For this report, 11 tungsten vacancies were studied. Their maximum shift of a host atom, density of states near the Fermi level and defect formation energy, as calculated with PBE+D3(BJ) in the unnamed code, are shown in the table.

\begin{tabular}{lrrrrr}
\hline
crystal & crystal structure & defect & max. shift of a host atom (Å) & DOS within 0.4 eV of the Fermi level (states/eV per atom) & defect formation energy (eV) \\
\hline
NbWS4 & P-6m2 & W vacancy, cell of 23 atoms & 0.084 & 0.7 & 6.3 \\
NbWSe2S2 & P3m1 & W vacancy, cell of 23 atoms & 0.113 & 0.7 & 5.2 \\
VWS4 & P-6m2 & W vacancy, cell of 23 atoms & 0.066 & 0.6 & 6.4 \\
NbW2MoS8 & Pmm2 & W vacancy (site 2 of 2), cell of 23 atoms & 0.079 & 0.6 & 6.7 \\
NbW3S8 & Pmm2 & W vacancy (site 2 of 3), cell of 23 atoms & 0.091 & 0.6 & 6.4 \\
VWSe2S2 & P3m1 & W vacancy, cell of 23 atoms & 0.112 & 0.6 & 5.3 \\
WMoTe4 & P2\_1/m & W vacancy, cell of 23 atoms & 0.431 & 0.5 & 1.8 \\
NbW3Se6S2 & Cm & W vacancy (site 1 of 3), cell of 23 atoms & 0.401 & 0.5 & 4.8 \\
WTe2 & Pmn2\_1 & W vacancy (site 1 of 2), cell of 23 atoms & 0.929 & 0.4 & 1.5 \\
W2Te3Se & Pm & W vacancy (site 3 of 4), cell of 23 atoms & 0.577 & 0.4 & 1.9 \\
WMoS2O2 & P-6m2 & W vacancy, cell of 23 atoms & 0.087 & 0.3 & 5.8 \\
\hline
\end{tabular}

When the crystals are compared, those with a larger maximum shift of a host atom usually show a lower defect formation energy, though there may be exceptions. An exception is the W vacancy in NbW3S8: its maximum shift of a host atom is larger than that of the W vacancy in NbWS4 (0.091 Å against 0.084 Å), yet its defect formation energy is higher (6.4 eV against 6.3 eV). For the crystals that contain sulfur, 8 in total, the mean defect formation energy is 5.9 eV. For the rest it is 1.7 eV. The defects are neutral, and their energies are given for atoms exchanged with the pure elements.